Summary of static permittivity and lattice parameter c for crystals of space group Cm

The following table contains calculated values of the static permittivity and lattice parameter c for 8 crystals of space group Cm. The calculations were performed in Quantum ESPRESSO with PBE. The values of mean atomic mass were taken from the formulas and are not outputs of the calculations.

| crystal | static relative permittivity | c (Å) | mean atomic mass (u) |
|---|---|---|---|
| Al2SbP | 12 | 7.14 | 51.67 |
| AlB2N3 | 9 | 7.06 | 15.10 |
| Al4AsP3 | 11 | 6.81 | 34.47 |
| NaLiSi2Ge2N6 | 10 | 5.02 | 26.28 |
| AlBN2 | 11 | 5.00 | 16.45 |
| LiSiGeN3 | 10 | 4.96 | 24.95 |
| NaSiGeN3 | 9 | 5.05 | 27.62 |
| AlGaInP3 | 13 | 5.65 | 50.74 |

As a rule, though not without exceptions, the crystals with the higher static permittivity are also those with the higher mean atomic mass. The tendency is not followed by AlBN2 and NaSiGeN3. Here AlBN2 has the higher static permittivity, 11 compared with 9, while its mean atomic mass of 16.45 u is lower than the value of 27.62 u for NaSiGeN3. Separating the 3 crystals that contain phosphorus from the rest gives mean static permittivities of 12 and 10, respectively.